Calculated values of volume per atom, formation energy and density for 11 crystals that contain silicon follow. Method: LDA. Program: CP2K 2026.2.

```
crystal	volume per atom (Å³)	formation energy (eV/atom)	density (g/cm³)
SiGe (P-6m2)	20.582	0.0277	4.1
Si9C (I-4m2)	17.354	0.1748	2.5
Cr3Si (Pm-3n)	10.798	-0.3881	7.1
Si3Ge (Fmm2)	21.203	0.1270	3.1
SiC (Iba2)	9.715	0.4256	3.4
Ni4Si3Ge (Pm)	11.765	-0.4792	6.9
Si5Ge2C3 (Imm2)	13.038	0.1285	4.1
Si3Sn2 (Imm2)	24.402	0.1380	4.4
Si5Sn (P3m1)	21.539	0.0983	3.3
Ni3Si2Ge (Pm)	11.454	-0.3708	7.4
Cr4GaSiC2 (P-6m2)	10.265	-0.2200	6.7
```

SiC has the highest formation energy in the table (0.4256 eV/atom), Ni4Si3Ge the lowest formation energy (−0.4792 eV/atom). Density and formation energy tend to run opposite ways: a higher density mostly means a lower formation energy. Against this, Si3Sn2 has a higher density than Si5Sn (4.4 g/cm³ against 3.3 g/cm³) but a higher formation energy (0.1380 eV/atom against 0.0983 eV/atom). SiC is also an exception: its density is higher than that of Si3Ge (3.4 g/cm³ against 3.1 g/cm³), yet its formation energy, 0.4256 eV/atom, is higher than the 0.1270 eV/atom of Si3Ge. Mean formation energy: 0.1272 eV/atom for the 4 crystals that contain carbon, −0.1210 eV/atom for the rest.